Calculated Young's modulus, elastic constant C11 and elastic constant C12 for crystals that contain manganese

We calculated the Young's modulus, elastic constant C11 and elastic constant C12 of 9 crystals that contain manganese with PET-OMat-S+D3(BJ), using UPET 0.3.1. The results are summarized in the table. The mean atomic mass in the table follows from the chemical formula alone.

```
crystal	structure	Young's modulus (GPa)	mean atomic mass (u)	C11 (GPa)	C12 (GPa)
CsKMnH6	F-43m	13.6	25.89	23	10.73
CsRbMnH6	F-43m	14.7	31.04	22	10.62
Cs4MnAs2Cl12	R-3m	25.3	61.15	30	9.82
MgMnTe2	P3m1	26.4	83.61	55	37.04
MnBi2Te2Se2	R-3m	46.6	126.58	66	25.95
MnBiSbTe4	R3m	48.8	128.01	66	24.40
KMnF3	cubic perovskite	76.9	30.21	120	37.10
RbMnF3	cubic perovskite	78.1	39.48	110	37.33
Li2MnF6	P4_2/mnm	80.1	20.31	89	51.99
```

The elastic constant C12 ranges from 9.82 GPa for Cs4MnAs2Cl12 to 51.99 GPa for Li2MnF6. On the whole, the elastic constant C12 and the Young's modulus rise together: a higher elastic constant C12 mostly goes with a higher Young's modulus.

For CsKMnH6 and Cs4MnAs2Cl12, the relation is reversed. The elastic constant C12 of CsKMnH6 is higher (10.73 GPa against 9.82 GPa), but its Young's modulus is lower (13.6 GPa against 25.3 GPa). On average, the elastic constant C12 is 10.39 GPa for the 3 crystals that contain caesium, and 35.63 GPa for the rest. Compare MgMnTe2 (elastic constant C12 37.04 GPa, Young's modulus 26.4 GPa) with KMnF3 (elastic constant C12 37.10 GPa, Young's modulus 76.9 GPa): the first property is nearly equal, the second is not.